# Table of volume per atom, density of states near the Fermi level and formation energy for crystals that contain tin

The volume per atom, density of states near the Fermi level and formation energy of 15 crystals that contain tin are listed below. They were computed with VASP, using rev-vdW-DF2. Unlike the other columns, the mean atomic mass comes from the formula alone.

| crystal | structure | volume per atom (Å³) | DOS within 0.2 eV of the Fermi level (states/eV per atom) | mean atomic mass (u) | formation energy (eV/atom) |
|---|---|---|---|---|---|
| MgNiSn2H6 | Amm2 | 12.3 | 0.1 | 32.65 | 0.1872 |
| HfSi4SnC4 | R3m | 13.2 | 0.3 | 45.76 | -0.0579 |
| HfCu2SnO4 | Cm | 13.6 | 0.2 | 61.04 | -1.6482 |
| WSn2S6 | P-3m1 | 21.2 | 0.2 | 68.18 | -0.4849 |
| GeSn5C4 | P3m1 | 18.4 | 0.2 | 71.42 | 0.7591 |
| ZrGeSnC | P3m1 | 20.3 | 0.6 | 73.64 | 0.3762 |
| GeSn3C2 | Imm2 | 19.9 | 0.1 | 75.46 | 0.6607 |
| SnPbBr2O2 | P4mm | 20.7 | 0.5 | 86.29 | -1.1627 |
| HfNbSnSe6 | P3m1 | 24.2 | 0.3 | 95.99 | -0.8061 |
| Zn2SnTe2Se | P3m1 | 24.6 | 0.2 | 97.27 | -0.2907 |
| InCuSn | I4mm | 21.0 | 0.5 | 99.03 | 0.0958 |
| SnPbAsF | Amm2 | 24.5 | 0.4 | 104.96 | -0.6749 |
| AuSn2SbTe5 | P3m1 | 29.9 | 0.6 | 132.68 | -0.1415 |
| Hg2SnTeSe2 | P3m1 | 26.2 | 0.3 | 134.24 | -0.1859 |
| Hf3GeSn2 | P-6m2 | 22.9 | 0.4 | 140.92 | -0.2009 |

Of all crystals in the table, AuSn2SbTe5 has the largest volume per atom, at 29.9 Å³. The smallest volume per atom belongs to MgNiSn2H6, at 12.3 Å³. In most cases, a higher mean atomic mass goes with a larger volume per atom.

GeSn3C2 does not fit the pattern when set beside WSn2S6. Its mean atomic mass is higher (75.46 u against 68.18 u). Its volume per atom is smaller (19.9 Å³ against 21.2 Å³). The 3 crystals that contain tellurium have a mean volume per atom of 26.9 Å³. For the others, the mean is 19.3 Å³.